# Calculated change in volume per atom and distance to the site's neighbours of nitrogen-doped crystals

We report here the change in volume per atom and distance to the site's neighbours of 17 nitrogen-doped crystals, each calculated with MACE-MPA-0 in MACE.

| crystal | crystal structure | defect | change in volume (%) | mean distance to neighbours (Å) |
|---|---|---|---|---|
| Zn3Al2S6 | R3 | N-doped, cell of 33 atoms | -2.20 | 1.91 |
| In2PO5 | P-1 | N-doped, cell of 32 atoms | -1.41 | 1.58 |
| TaSiC2 | P3m1 | N-doped, cell of 32 atoms | -0.69 | 2.02 |
| ZrSiC2 | R3m | N-doped, cell of 28 atoms | -0.40 | 1.99 |
| Ni2SiO4 | spinel | N-doped, cell of 28 atoms | -0.22 | 1.74 |
| SrLi2Nb2O7 | Cmcm | N-doped, cell of 24 atoms | -0.07 | 2.05 |
| VC | rock salt | N-doped, cell of 32 atoms | -0.05 | 2.14 |
| C | diamond | N-doped, cell of 32 atoms | 0.01 | 1.59 |
| HfTi2NbO8 | Cmm2 | N-doped, cell of 24 atoms | 0.13 | 1.97 |
| SrSnCO | P3m1 | N-doped, cell of 36 atoms | 0.30 | 2.30 |
| Ba3ZrSn2O9 | P4/mmm | N-doped, cell of 30 atoms | 0.33 | 2.10 |
| GdTaO4 | C2/c | N-doped, cell of 24 atoms | 0.34 | 1.87 |
| Ba2ZrPbO6 | P4/mmm | N-doped, cell of 40 atoms | 0.34 | 2.15 |
| Sc2ZrAs2S2 | Pmmm | N-doped, cell of 28 atoms | 0.34 | 2.44 |
| TiSiGeSnO8 | Imm2 | N-doped, cell of 36 atoms | 0.41 | 1.90 |
| BaBe3O4 | P-62c | N-doped, cell of 64 atoms | 0.43 | 1.66 |
| Na2Mn3O7 | P-1 | N-doped, cell of 24 atoms | 1.43 | 2.05 |

Of all entries, N-doped Na2Mn3O7 has the largest change in volume per atom (1.43 %) and N-doped Zn3Al2S6 the smallest (-2.20 %). No clear relation between distance to the site's neighbours and change in volume per atom is apparent in this table. Similar distances to the site's neighbours do not guarantee similar changes in volume per atom: N-doped TaSiC2 and N-doped Na2Mn3O7 have distances to the site's neighbours of 2.02 Å and 2.05 Å but changes in volume per atom of -0.69 % and 1.43 %.